Band gaps results for crystals of two elements

The table below lists the band gaps of 10 crystals of two elements, calculated with MVS in VASP. The structures were not relaxed in these runs. They had been relaxed earlier with r2SCAN+rVV10. No calculation was needed for the mean atomic mass, which followed from the formula.

```json
[
  {"crystal": "WSe2 (P6_3/mmc)", "mean atomic mass (u)": 113.93, "band gap (eV)": 1.17},
  {"crystal": "WS2 (P6_3/mmc)", "mean atomic mass (u)": 82.65, "band gap (eV)": 1.21},
  {"crystal": "ZrS2 (P6_3mc)", "mean atomic mass (u)": 51.78, "band gap (eV)": 1.47},
  {"crystal": "TiS2 (P6_3mc)", "mean atomic mass (u)": 37.33, "band gap (eV)": 0.33},
  {"crystal": "MoO3 (Cmcm)", "mean atomic mass (u)": 35.99, "band gap (eV)": 0.43},
  {"crystal": "MoO3 (P2_1/m)", "mean atomic mass (u)": 35.99, "band gap (eV)": 2.38},
  {"crystal": "GeH4 (C2/c)", "mean atomic mass (u)": 15.33, "band gap (eV)": 1.62},
  {"crystal": "GeH4 (P2_12_12_1)", "mean atomic mass (u)": 15.33, "band gap (eV)": 6.99},
  {"crystal": "CO2 (Pbcn)", "mean atomic mass (u)": 14.67, "band gap (eV)": 7.92},
  {"crystal": "CO2 (rutile)", "mean atomic mass (u)": 14.67, "band gap (eV)": 7.85}
]
```

In most cases, the crystals with the larger band gap showed the lower mean atomic mass. ZrS2 and MoO3 (Cmcm) went against this trend. ZrS2 had the larger band gap of the two (1.47 eV against 0.43 eV), yet its mean atomic mass was higher: 51.78 u against 35.99 u. Comparing WSe2 with TiS2 gave one more exception. For WSe2, the band gap was larger (1.17 eV as opposed to 0.33 eV), whereas the mean atomic mass was higher (113.93 u as opposed to 37.33 u). Averaged over the 3 crystals that contain sulfur, the band gap was 1.00 eV. For the rest it was 4.05 eV. The largest band gap in the table belonged to CO2 (Pbcn), at 7.92 eV, and the smallest to TiS2, at 0.33 eV.